Calculated formation energy, lattice parameter a, electronic permittivity and static permittivity for crystals of space group R-3

Below are 6 crystals of space group R-3 with their formation energy, lattice parameter a, electronic permittivity and static permittivity, each calculated with PBE+D3(BJ) using VASP 6.6.1.

```
crystal	formation energy (eV/atom)	a (Å)	electronic relative permittivity	static relative permittivity
LaI3	-1.817	7.8494	4.249	7.39
SbI3	-0.669	7.3895	7.581	16.09
BiI3	-0.787	7.5253	6.812	13.33
AsI3	-0.525	7.0812	8.650	19.11
PI3	-0.379	7.0001	7.213	10.31
YI3	-1.757	7.4327	4.579	7.53
```

The static permittivity ranges from 7.39 for LaI3 to 19.11 for AsI3. Where the static permittivity is higher, the electronic permittivity is mostly higher as well. Compare BiI3 and PI3: the static permittivity is 13.33 against 10.31, the electronic permittivity 6.812 against 7.213, so BiI3 combines a higher static permittivity with an electronic permittivity that is lower. The static permittivity shows no steady direction in the series PI3 10.31, AsI3 19.11, SbI3 16.09, BiI3 13.33, where one element moves down a group.